For 6 crystals of space group Pmm2, the maximum zone-centre phonon frequency without LO shift and volume per atom were calculated with MACE-MPA-0, using MACE 0.3.16. The results are given in the table below.

```
crystal    max. phonon at Γ, no LO shift (cm⁻¹)  volume per atom (Å³)
ZrTiTaV                                   173.6                17.845
CsScSO                                    372.3                27.859
CdCuSnO3                                  554.2                18.380
GaCuSn2O6                                 668.1                12.377
BaZr2SnO6                                 668.5                15.365
W3MoO12                                   972.9                14.504
```

On the whole, a larger volume per atom goes together with a lower maximum zone-centre phonon frequency without LO shift in this table. An exception is found in CsScSO and ZrTiTaV: although the volume per atom of CsScSO is larger (27.859 Å³ against 17.845 Å³), its maximum zone-centre phonon frequency without LO shift is higher than that of ZrTiTaV (372.3 cm⁻¹ against 173.6 cm⁻¹). The maximum zone-centre phonon frequency without LO shift ranges from 173.6 cm⁻¹ for ZrTiTaV to 972.9 cm⁻¹ for W3MoO12.